## Table of formation energy, volume per atom and density for crystals that contain chlorine

Below are 14 crystals that contain chlorine. For each one, UPET 0.3.1 calculations at the PET-MAD-S 1.6 level give the formation energy, volume per atom and density shown.

| crystal | structure | formation energy (eV/atom) | volume per atom (Å³) | density (g/cm³) |
|---|---|---|---|---|
| CsTlBrCl | P4mm | −1.6638 | 41.03 | 4.579 |
| Rb2InAgBr5Cl | I4mm | −1.4703 | 32.18 | 4.275 |
| Cs2AgSbCl6 | Fm-3m | −1.5298 | 30.74 | 3.825 |
| Cs2YCuCl6 | Fm-3m | −2.1398 | 28.09 | 3.730 |
| K2ClF | Pma2 | −2.5057 | 26.79 | 2.056 |
| SrMgCl4 | P4/mmm | −2.3038 | 24.72 | 2.841 |
| ScP2S4Cl | P4/mmm | −0.5639 | 23.14 | 2.428 |
| AlSbP2Cl2 | P2/m | −0.3717 | 22.42 | 3.477 |
| Ba3CaCl4F4 | I4mm | −3.6081 | 22.19 | 4.177 |
| Al7CCl12 | R-3 | −1.0609 | 21.34 | 2.437 |
| ZnCl2 | Pnnm | −1.3117 | 20.91 | 3.607 |
| Th2BrN2Cl | P2_1/m | −2.3884 | 20.59 | 8.163 |
| Na8Tl2Br2Cl3F5 | Pm | −2.2058 | 20.19 | 3.922 |
| Cu4BrCl3 | P4/mmm | −0.0679 | 16.82 | 5.435 |

Of all entries, Th2BrN2Cl shows the highest density (8.163 g/cm³) and K2ClF the lowest (2.056 g/cm³). This set of crystals shows no clear link between volume per atom and density. Density equals the mean atomic mass divided by the volume per atom. With the mass in u and the volume in Å³, multiply by 1.6605 to get g/cm³.